The elastic constant C12 and density given here for 8 crystals of 5 elements are results of MACE-MPA-0 calculations run in MACE. The mean atomic mass is not a result of the calculations but follows from the formula. The calculations say nothing about whether each crystal can actually be made. Several of them are hypothetical.

```
crystal                C12 (GPa)  mean atomic mass (u)  density (g/cm³)
BaLi2MgAs2O8 (P-3)         53.83                    32             4.30
ZrHfSiGeS8 (I-4)           59.28                    52             4.56
GaFeSbAsO6 (R3)           109.53                    42             5.07
BaNaCePO6 (F-43m)          82.72                    43             5.47
BaSrZrTiO6 (F-43m)         94.09                    46             5.52
BaSrZrPbO6 (P4_2/mmc)      97.60                    62             6.60
LaScFeBiO6 (R3)           122.05                    54             6.77
HfTa4NbC2N4 (P3m1)        240.33                    90            13.27
```

The elastic constant C12 and the density tend to rise together across the table. GaFeSbAsO6 has a higher elastic constant C12 than BaSrZrTiO6, 109.53 GPa against 94.09 GPa. Its density is nevertheless lower, 5.07 g/cm³ against 5.52 g/cm³. Among these crystals, the elastic constant C12 is highest for HfTa4NbC2N4 (240.33 GPa) and lowest for BaLi2MgAs2O8 (53.83 GPa).